Mean nearest-neighbour distance, density and band gap of crystals of space group P4_2/mnm

This table holds calculated mean nearest-neighbour distance, density and band gap for 12 crystals of space group P4_2/mnm. The method was LDA, and the program SIESTA. Unlike the other columns, the mean atomic mass was not calculated but derived from the formula.

| crystal | mean nearest-neighbour distance (Å) | density (g/cm³) | mean atomic mass (u) | band gap (eV) |
|---|---|---|---|---|
| MgO | 1.95 | 2.734 | 20 | 3.371 |
| SiO2 | 1.76 | 4.324 | 20 | 5.657 |
| TiO2 | 1.93 | 4.373 | 27 | 1.791 |
| WO2 | 1.96 | 11.100 | 72 | 0.000 |
| WSe2 | 2.48 | 8.999 | 114 | 0.000 |
| ZnO | 1.92 | 5.685 | 41 | 1.048 |
| AlN | 1.85 | 3.206 | 20 | 4.139 |
| WS2 | 2.34 | 7.724 | 83 | 0.000 |
| InP | 2.51 | 4.584 | 73 | 0.795 |
| VO2 | 1.89 | 4.892 | 28 | 0.000 |
| Ge | 2.46 | 4.660 | 73 | 0.862 |
| HfO2 | 2.06 | 9.660 | 70 | 3.812 |

Among these crystals the density is highest for WO2 (11.100 g/cm³) and lowest for MgO (2.734 g/cm³). In general, the density is higher where the mean atomic mass is higher. Against the tendency, WS2 shows a higher mean atomic mass than WO2 (83 u against 72 u) together with a lower density (7.724 g/cm³ against 11.100 g/cm³). The volume per atom accounts for the density of WS2 falling below that of WO2 despite its heavier atoms: 17.8 Å³ for WS2, against 10.8 Å³. As density equals mean atomic mass divided by volume per atom, the extra room more than offsets the additional mass. Another exception is found for InP and ZnO. Although InP has the higher mean atomic mass (73 u, against 41 u for ZnO), its density of 4.584 g/cm³ is lower than that of ZnO, which is 5.685 g/cm³. Density is the mean atomic mass divided by the volume per atom. The atoms of InP are heavier than those of ZnO, but each occupies 26.4 Å³, against 11.9 Å³. The larger volume per atom is therefore why InP is the less dense crystal.